### Table of calculated band gap and mean nearest-neighbour distance: films with (11-20) faces

We calculate the band gap and mean nearest-neighbour distance of 9 films with (11-20) faces with vdW-DF-cx, using SIESTA, and collect the values in the table below.

```
crystal           crystal structure                    film  band gap (eV)  mean nearest-neighbour distance (Å)
LiCl(11-20)                wurtzite                  11.8 Å            5.9                               2.3736
SrCd2SbP(11-20)                P3m1                   4.5 Å            1.2                               2.7586
Al2CuAgO4(11-20)              P-6m2                   5.8 Å            1.2                               1.8596
CuAg(11-20)                    R-3m                   6.9 Å            0.0                               2.5990
Ta2W3N5(11-20)                    –  7 Å, Ta at the surface            0.0                               2.1405
WN(11-20)                         –   7 Å, W at the surface            0.0                               2.1392
W3Mo2N5(11-20)                    –  7 Å, Mo at the surface            0.0                               2.1371
Cr2W3N5(11-20)                    –  7 Å, Cr at the surface            0.0                               2.0938
CuIr(11-20)                    R-3m                   5.3 Å            0.0                               2.5025
```

The mean nearest-neighbour distance ranges from 1.8596 Å for Al2CuAgO4(11-20) to 2.7586 Å for SrCd2SbP(11-20). We find no clear link between the mean nearest-neighbour distance and the band gap in this set.